### Overview of electron affinity and minimum direct gap in films with (11-20) faces

Below are the electron affinity and minimum direct gap of 19 films with (11-20) faces. All values were calculated with LDA using CP2K. Relaxation of the structures had been done with PBE in advance.

```json
[
  {"crystal": "Al2GaIn2As5(11-20)", "crystal structure": "R3m", "film": "6.3 Å", "electron affinity (eV)": 4.8, "minimum direct gap (eV)": 0.592},
  {"crystal": "Si2Ge3Sn(11-20)", "crystal structure": "P3m1", "film": "4.1 Å, H-capped", "electron affinity (eV)": 3.0, "minimum direct gap (eV)": 2.012},
  {"crystal": "Al4GaAs5(11-20)", "crystal structure": "R3m", "film": "4.1 Å", "electron affinity (eV)": 3.8, "minimum direct gap (eV)": 2.031},
  {"crystal": "Zn2Hg2TeSe2S(11-20)", "crystal structure": "R3m", "film": "4.3 Å", "electron affinity (eV)": 4.0, "minimum direct gap (eV)": 1.716},
  {"crystal": "In5Sb2As2P(11-20)", "crystal structure": "R3m", "film": "8.9 Å", "electron affinity (eV)": 4.2, "minimum direct gap (eV)": 0.714},
  {"crystal": "SiGe2Sn(11-20)", "crystal structure": "R3m", "film": "6.3 Å, H-capped", "electron affinity (eV)": 3.4, "minimum direct gap (eV)": 1.464},
  {"crystal": "Si2GeC(11-20)", "crystal structure": "P3m1", "film": "3.5 Å", "electron affinity (eV)": 4.3, "minimum direct gap (eV)": 0.666},
  {"crystal": "YSc2AlN4(11-20)", "crystal structure": "R3m", "film": "6.4 Å", "electron affinity (eV)": 2.6, "minimum direct gap (eV)": 1.506},
  {"crystal": "ZnCdSe2(11-20)", "crystal structure": "R3m", "film": "16.8 Å", "electron affinity (eV)": 4.7, "minimum direct gap (eV)": 0.988},
  {"crystal": "Si3Ge2Sn(11-20)", "crystal structure": "P3m1", "film": "6.1 Å, H-capped", "electron affinity (eV)": 3.2, "minimum direct gap (eV)": 1.483},
  {"crystal": "Ga5As3P2(11-20)", "crystal structure": "R3m", "film": "6.0 Å", "electron affinity (eV)": 4.9, "minimum direct gap (eV)": 0.573},
  {"crystal": "AlGaInN3(11-20)", "crystal structure": "P3m1", "film": "9.9 Å", "electron affinity (eV)": 4.7, "minimum direct gap (eV)": 0.944},
  {"crystal": "AlIn2AsP2(11-20)", "crystal structure": "P3m1", "film": "4.2 Å", "electron affinity (eV)": 3.8, "minimum direct gap (eV)": 1.942},
  {"crystal": "Al4GaSb2As3(11-20)", "crystal structure": "R3m", "film": "4.2 Å", "electron affinity (eV)": 3.8, "minimum direct gap (eV)": 1.734},
  {"crystal": "AlN(11-20)", "crystal structure": "P6_3/mmc", "film": "9.9 Å", "electron affinity (eV)": 2.8, "minimum direct gap (eV)": 2.094},
  {"crystal": "CdGeN2(11-20)", "crystal structure": "R3m", "film": "6.7 Å", "electron affinity (eV)": 5.3, "minimum direct gap (eV)": 0.503},
  {"crystal": "AlGa2P3(11-20)", "crystal structure": "P3m1", "film": "5.8 Å", "electron affinity (eV)": 5.2, "minimum direct gap (eV)": 0.604},
  {"crystal": "Al5SbAs3P(11-20)", "crystal structure": "R3m", "film": "4.1 Å", "electron affinity (eV)": 3.8, "minimum direct gap (eV)": 1.950},
  {"crystal": "MgZnO2(11-20)", "crystal structure": "P3m1", "film": "9.9 Å", "electron affinity (eV)": 4.2, "minimum direct gap (eV)": 1.879}
]
```

With 5.3 eV, CdGeN2(11-20) has the largest electron affinity listed, while YSc2AlN4(11-20) has the smallest at 2.6 eV. In most cases, the crystals whose minimum direct gap is larger have a smaller electron affinity. Compared with YSc2AlN4(11-20), Al4GaAs5(11-20) has the larger minimum direct gap (2.031 eV against 1.506 eV), yet its electron affinity, at 3.8 eV against 2.6 eV, is larger. Electron affinity averages 3.2 eV among the 3 crystals that contain tin and 4.2 eV among the others.